Calculated minimum optical phonon frequency and density of crystals of space group Immm

The values in the table below are the minimum optical phonon frequency and density of 9 crystals of space group Immm, calculated with PBE using Quantum ESPRESSO 7.5.

```
crystal,min. optical phonon at Γ (cm⁻¹),density (g/cm³)
Sr2PdO3,-146.7,5.882
Al2InN3,-91.6,5.787
K3BrCl2,64.6,2.174
RbO,84.0,3.624
YSc2In2N5,93.1,6.207
Y2InN3,94.9,6.515
Lu2InN3,96.1,10.628
Mg2ZnO3,145.6,4.573
LiC,287.3,1.340
```

Sorting the table by density does not bring the minimum optical phonon frequency into any recognisable order. Of all the crystals in the table, LiC has the highest minimum optical phonon frequency, at 287.3 cm⁻¹, while Sr2PdO3 has the lowest, at -146.7 cm⁻¹. Negative values in the phonon table are imaginary frequencies rather than real ones. Wherever they turn up, the structure cannot be stable in this form.